**Point defects in crystals that contain oxygen compared by change in volume per atom, maximum gap near the Fermi level and distance to the site's neighbours**

We ran PBEsol calculations in the unnamed code for 16 point defects in crystals that contain oxygen, and the table gives their change in volume per atom, maximum gap near the Fermi level and distance to the site's neighbours.

```
crystal	crystal structure	defect	change in volume (%)	max. gap near the Fermi level (eV)	mean distance to neighbours (Å)
Y2O3	P-3m1	3.7% As	4.886	2.69	2.6496
MgHfTiO5	Amm2	V-doped, cell of 48 atoms	-1.566	2.37	1.9674
Cu2O	Pn-3m	25% N	-0.875	0.81	1.7977
SnO2	rutile	6.25% Se	6.005	0.42	2.4729
LiNbO3	R-3	F-doped, cell of 40 atoms	0.452	3.25	2.2416
VTlO3	Pbcm	N-doped, cell of 40 atoms	-0.404	1.50	1.7372
MgSnO3	R-3	12.5% Al	-1.771	2.81	1.9490
K2TaNbO6	Pm	Ti-doped, cell of 40 atoms	-0.453	1.92	1.9926
In2O3	Ia-3	F-doped, cell of 40 atoms	1.288	0.87	2.3391
ZrSiO4	I4_1/amd	Ta-doped, cell of 48 atoms	-0.395	4.17	2.1552
YTaO4	P2/c	Sc-doped, cell of 24 atoms	-1.430	4.01	2.3096
Hf2TiVO8	Pm	P-doped, cell of 24 atoms	-6.916	0.83	2.1397
SrTiO3	I4/mcm	Lu-doped, cell of 40 atoms	-1.125	2.31	2.6533
ThHf2O6	P-31m	2.78% N	0.315	3.23	2.2264
MgGeO3	R-3	Au-doped, cell of 40 atoms	2.510	1.48	2.2706
Sc2AlInO6	R3	Si-doped, cell of 40 atoms	0.576	3.33	1.8333
```

Knowing the change in volume per atom of a crystal in this table tells little about its maximum gap near the Fermi level. The maximum gap near the Fermi level ranges from 0.42 eV for SnO2 with 6.25% Se up to 4.17 eV for Ta-doped ZrSiO4.